Below are 10 crystals that contain aluminium with their c-axis lattice thermal conductivity at 300 K and mean nearest-neighbour distance. The values come from r2SCAN calculations run in the unnamed code. The mean atomic mass is given for reference. It is derived from the formula, not computed.

| crystal | structure | c-axis lattice thermal conductivity at 300 K (W/(m K)) | mean atomic mass (u) | mean nearest-neighbour distance (Å) |
|---|---|---|---|---|
| Al3Ga3Sb5As | P3m1 | 16.32 | 81.2 | 2.608 |
| AlGaIn4N6 | P3m1 | 36.94 | 53.3 | 2.042 |
| AlGa3As2P2 | R3m | 25.66 | 56.0 | 2.392 |
| AlGaIn2Sb4 | R3m | 11.72 | 101.7 | 2.709 |
| AlGaInN3 | P3m1 | 50.04 | 42.3 | 1.948 |
| AlGaIn4As6 | P3m1 | 10.99 | 83.8 | 2.557 |
| Al4GaAs5 | I-4 | 45.65 | 55.2 | 2.457 |
| AlGaInSb3 | P3m1 | 13.45 | 96.1 | 2.690 |
| AlCd2AgSe4 | I-42m | 2.05 | 84.4 | 2.496 |
| AlGaIn2O6 | P-6m2 | 19.12 | 42.2 | 1.960 |

As a rule here, the c-axis lattice thermal conductivity at 300 K is lower in crystals whose mean atomic mass is higher. Compare Al4GaAs5 with AlGaIn2O6. With 55.2 u against 42.2 u, Al4GaAs5 has the higher mean atomic mass. Its c-axis lattice thermal conductivity at 300 K, however, is higher, at 45.65 W/(m K) against 19.12 W/(m K). The c-axis lattice thermal conductivity at 300 K is highest for AlGaInN3, at 50.04 W/(m K), and lowest for AlCd2AgSe4, at 2.05 W/(m K).